# Computed maximum zone-centre phonon frequency without LO shift, minimum optical phonon frequency and lattice parameter a for crystals with the Heusler structure

We ran PBEsol in VASP on 8 crystals with the Heusler structure. What came out is the maximum zone-centre phonon frequency without LO shift, minimum optical phonon frequency and lattice parameter a you see in the table.

| crystal | max. phonon at Γ, no LO shift (cm⁻¹) | min. optical phonon at Γ (cm⁻¹) | a (Å) |
|---|---|---|---|
| ZrGaNi2 | 225 | 102 | 6.033 |
| MnRu2Ge | 255 | 197 | 5.929 |
| TiGaAu2 | 163 | 87 | 6.383 |
| Cs2BrF | 108 | −57 | 8.019 |
| LiHg2Bi | 123 | 60 | 7.237 |
| Ni2AuSn | 200 | 135 | 6.105 |
| Mg2CdCu | 241 | 80 | 6.560 |
| NaAu2Sb | 212 | 45 | 6.812 |

Now compare the minimum optical phonon frequency with the lattice parameter a. A higher minimum optical phonon frequency mostly comes with a smaller lattice parameter a. The trend isn't perfect. Compare LiHg2Bi with NaAu2Sb. Minimum optical phonon frequency: 60 cm⁻¹ and 45 cm⁻¹. Lattice parameter a: 7.237 Å and 6.812 Å. So LiHg2Bi has the higher minimum optical phonon frequency, but its lattice parameter a is larger. For the lattice parameter a, the two ends are Cs2BrF at 8.019 Å and MnRu2Ge at 5.929 Å. A quick word on the phonon table. We write imaginary frequencies as negative numbers. If you see one, the structure is not stable as it stands.